# Calculated outward shift of the neighbours and density of states near the Fermi level of copper vacancies

Listed are 11 copper vacancies and their outward shift of the neighbours and density of states near the Fermi level. The calculations used PBE and were carried out in Quantum ESPRESSO 7.5.

| crystal | crystal structure | defect | mean outward shift of neighbours (Å) | DOS within 0.4 eV of the Fermi level (states/eV per atom) |
|---|---|---|---|---|
| CuO | P4_2/mmc | Cu vacancy, cell of 31 atoms | 0.194 | 0.5 |
| CuS2 | Pa-3 | Cu vacancy, cell of 23 atoms | 0.087 | 0.5 |
| Al4CuRu | R-3m | Cu vacancy, cell of 23 atoms | -0.013 | 0.4 |
| Cu4SbAs | P4mm | Cu vacancy (next to 1 As, 4 Cu and 4 Sb), cell of 23 atoms | -0.018 | 0.3 |
| CuPt | R-3m | Cu vacancy, cell of 31 atoms | -0.021 | 0.6 |
| Al5CuWMo | P4/mmm | Cu vacancy, cell of 31 atoms | -0.021 | 0.2 |
| Ni2Cu | CdI2 type | Cu vacancy, cell of 26 atoms | -0.025 | 1.3 |
| AlCuPt2 | Pmmm | Cu vacancy, +1% biaxial strain in the (100) plane, cell of 31 atoms | -0.034 | 0.3 |
| CuS | P6_3/mmc | Cu vacancy (3-fold site), cell of 35 atoms | -0.044 | 0.4 |
| Zr2CuOs | P4/mmm | Cu vacancy, cell of 31 atoms | -0.045 | 0.8 |
| Cr2CuS4 | spinel | Cu vacancy, cell of 27 atoms | -0.048 | 0.4 |

The outward shift of the neighbours ranges from -0.048 Å for the Cu vacancy in Cr2CuS4 to 0.194 Å for the Cu vacancy in CuO. Sorted by outward shift of the neighbours, the crystals show no orderly pattern in their densities of states near the Fermi level.